This table brings together 6 elemental crystals and their density of states near the Fermi level, degree of spin polarisation near the Fermi level, Fermi velocity and maximum atomic spin moment. The numbers come from LDA calculations run in FLEUR. For the geometry, we relied on structures that had already been relaxed with PBE.

```
crystal,structure,DOS within 0.2 eV of the Fermi level (states/eV per atom),degree of spin polarisation (%),mean Fermi velocity (×10⁵ m/s),max. spin moment of an atom (μB)
Fe,bcc,1.027,43.59,3.957,2.137
Co,fcc,1.239,72.83,3.510,1.631
Co,P6_3/mmc,0.981,64.12,3.055,1.640
Co,I4/mmm,1.514,79.29,3.040,1.736
Ni,bcc,1.901,60.35,2.407,0.553
Ni,hcp,2.097,82.17,1.904,0.625
```

Looking down the maximum atomic spin moment column, the largest value belongs to Fe (2.137 μB) and the smallest to Ni (bcc) (0.553 μB). The Fermi velocity and the maximum atomic spin moment mostly go up together in this table: a higher Fermi velocity usually comes with a larger maximum atomic spin moment.

Not every crystal fits, though. Co (fcc) has a higher Fermi velocity than Co (I4/mmm) (3.510 ×10⁵ m/s against 3.040 ×10⁵ m/s), yet a smaller maximum atomic spin moment (1.631 μB against 1.736 μB). The 3 crystals that contain cobalt have a mean maximum atomic spin moment of 1.669 μB. The others average 1.105 μB.